### Crystals of space group P3m1 that contain rhodium, computed elastic constant C33, lattice parameter a and c-axis product of resistivity and mean free path

This table covers 7 crystals of space group P3m1 that contain rhodium. The columns give elastic constant C33, lattice parameter a and c-axis product of resistivity and mean free path, calculated with PBEsol in the unnamed plane-wave code.

\begin{tabular}{lrrr}
\hline
crystal & C33 (GPa) & a (Å) & c-axis product of resistivity and mean free path (×10⁻¹⁶ Ω m²) \\
\hline
NiRhRu2 & 531.5 & 2.669 & 6.0 \\
Al2CuRh & 266.4 & 2.796 & 9.1 \\
CuAgRhIr & 328.1 & 2.699 & 10.4 \\
AgRhRu2 & 390.3 & 2.700 & 10.9 \\
Al3CoRh & 305.3 & 4.072 & 10.9 \\
TiAl2Rh & 251.3 & 2.886 & 12.8 \\
AlNiRh & 414.3 & 2.710 & 18.6 \\
\hline
\end{tabular}

Crystals with a larger lattice parameter a mostly have a lower elastic constant C33. AlNiRh and CuAgRhIr break the trend. The lattice parameter a is larger for AlNiRh (2.710 Å) than for CuAgRhIr (2.699 Å). The elastic constant C33 is higher for AlNiRh (414.3 GPa) than for CuAgRhIr (328.1 GPa). The lattice parameter a is largest for Al3CoRh (4.072 Å) and smallest for NiRhRu2 (2.669 Å).